The transverse speed of sound and static permittivity of crystals that contain silicon

The following table gives the calculated transverse speed of sound and static permittivity of 10 crystals that contain silicon. The calculations were carried out with PBEsol in VASP 6.6.1.

```
crystal    structure  transverse speed of sound (km/s)  static relative permittivity
SiO2              P1                             3.226                          3.44
Cs2SiF6        Fm-3m                             1.342                          5.43
SnSiO4          P2_1                             2.513                          8.55
Si2GeC3       P6_3mc                             6.434                         10.68
ZrSi2SnO8      I-4m2                             4.346                         12.13
Sc2TiSiO7         Cm                             4.098                         12.22
Si2GeSnO8         Pm                             5.050                         12.49
SiGe3O8         Immm                             5.061                         13.27
TiSi2SnO8       Immm                             5.187                         21.34
TiSiO4        Pmn2_1                             5.897                         42.11
```

The transverse speed of sound tends to be higher where the static permittivity is higher. An exception is provided by Si2GeSnO8 and Si2GeC3. The static permittivity is higher for Si2GeSnO8, at 12.49 compared with 10.68, yet the transverse speed of sound of Si2GeSnO8 is lower, at 5.050 km/s compared with 6.434 km/s. The highest transverse speed of sound in the table is found for Si2GeC3 (6.434 km/s), and the lowest transverse speed of sound for Cs2SiF6 (1.342 km/s). When the 3 crystals that contain germanium are taken separately, their transverse speeds of sound average 5.515 km/s. The other crystals average 3.801 km/s.